**Results for crystals that contain tungsten: minimum direct gap, mean nearest-neighbour distance and Young's modulus**

Below are the minimum direct gap, mean nearest-neighbour distance and Young's modulus of 17 crystals that contain tungsten, all calculated with rev-vdW-DF2 in VASP.

| crystal | structure | minimum direct gap (eV) | mean nearest-neighbour distance (Å) | Young's modulus (GPa) |
|---|---|---|---|---|
| WO3 | ReO3 type | 1.5 | 1.91 | 321 |
| WO3 | P6/mmm | 1.2 | 1.91 | 280 |
| WS2 | P6_3/mmc | 1.8 | 2.42 | 105 |
| WS2 | R3m | 1.9 | 2.42 | 102 |
| WMo3S8 | P-6m2 | 1.5 | 2.41 | 100 |
| WTeS | P6_3mc | 1.5 | 2.53 | 98 |
| WMoSe2S2 | P3m1 | 1.4 | 2.46 | 96 |
| WSe2 | P6_3/mmc | 1.5 | 2.55 | 91 |
| WSeS | Cm | 1.4 | 2.46 | 91 |
| W3TeSe2S3 | Cm | 1.2 | 2.48 | 88 |
| WMoSe4 | P-6m2 | 1.3 | 2.54 | 88 |
| WSe2 | R3m | 1.6 | 2.55 | 86 |
| CrWSe4 | P-6m2 | 0.4 | 2.49 | 85 |
| WMoTeS3 | Pm | 1.5 | 2.46 | 84 |
| WTe2 | P6_3/mmc | 1.0 | 2.74 | 78 |
| WMo3Te6Se2 | P-6m2 | 0.6 | 2.67 | 77 |
| WTe2 | R3m | 1.1 | 2.74 | 71 |

There is a tendency for a higher Young's modulus to come with a smaller mean nearest-neighbour distance. Compare WSe2 (P6_3/mmc) with WMoTeS3. The Young's modulus of WSe2 (P6_3/mmc) is higher (91 GPa against 84 GPa), and still its mean nearest-neighbour distance of 2.55 Å is larger than that of WMoTeS3, which is 2.46 Å.